For this entry we calculated the band gaps of 11 crystals that contain oxygen, using PBEsol as implemented in FLEUR. Keep in mind that the geometries were taken from an HSE06 relaxation done beforehand. Keep in mind that the mean atomic mass is fixed by the formula and is not an output of the calculations.

```
crystal                    band gap (eV)  mean atomic mass (u)
HfTiO4 (I4_1md)                      2.4                 48.39
LaGaO3 (cubic perovskite)            3.3                 51.33
Bi2TeO2 (I4/mmm)                     0.0                115.51
MgO (rock salt)                      4.7                 20.15
SrPbO2 (P-3m1)                       0.9                 81.70
PbTiO3 (P4mm)                        1.9                 60.61
Ba4CdO5 (I4/m)                       2.1                 74.17
CaTaNO2 (P4mm)                       1.8                 53.41
BaNbNO2 (P4mm)                       1.5                 55.25
SiO2 (P4_12_12)                      5.6                 20.03
MgSiO3 (Cmcm)                        5.1                 20.08
```

If you sort by band gap, you will see the mean atomic mass fall as the band gap rises for most of the crystals, though not for every one. An exception to watch for is Ba4CdO5. Its band gap of 2.1 eV is above the 1.8 eV of CaTaNO2, and still its mean atomic mass (74.17 u) is higher than that of CaTaNO2 (53.41 u). The band gap ranges from 0.0 eV for Bi2TeO2 up to 5.6 eV for SiO2.